## Crystals of space group I-4m2: mean nearest-neighbour distance, density and density of states near the Fermi level

Using VASP at the PBEsol level, we calculated the mean nearest-neighbour distance, density and density of states near the Fermi level of 6 crystals of space group I-4m2. The values are listed below. The mean atomic mass is determined by the formula and does not depend on the calculations.

| crystal | mean nearest-neighbour distance (Å) | mean atomic mass (u) | density (g/cm³) | DOS within 0.2 eV of the Fermi level (states/eV per atom) |
|---|---|---|---|---|
| BaMgIn3 | 3.04 | 101 | 5.90 | 0.325 |
| Ti2NiSi | 2.54 | 46 | 5.59 | 0.961 |
| ZrTeO | 2.37 | 78 | 6.03 | 0.192 |
| HfCoB2 | 2.00 | 65 | 10.53 | 0.700 |
| Si5Ge2C3 | 2.01 | 32 | 3.88 | 0.220 |
| Ge5Sn2Pb3 | 2.69 | 122 | 6.69 | 0.138 |

The largest mean nearest-neighbour distance here is that of BaMgIn3, 3.04 Å, and the smallest is found for HfCoB2, 2.00 Å. The mean atomic mass and the mean nearest-neighbour distance broadly move together. A crystal with a higher mean atomic mass will usually have a larger mean nearest-neighbour distance, though not always. The trend does not hold everywhere. Compare ZrTeO and Ti2NiSi, with a mean atomic mass of 78 u and 46 u respectively. Although ZrTeO has the higher mean atomic mass, its mean nearest-neighbour distance of 2.37 Å is smaller than the 2.54 Å found for Ti2NiSi.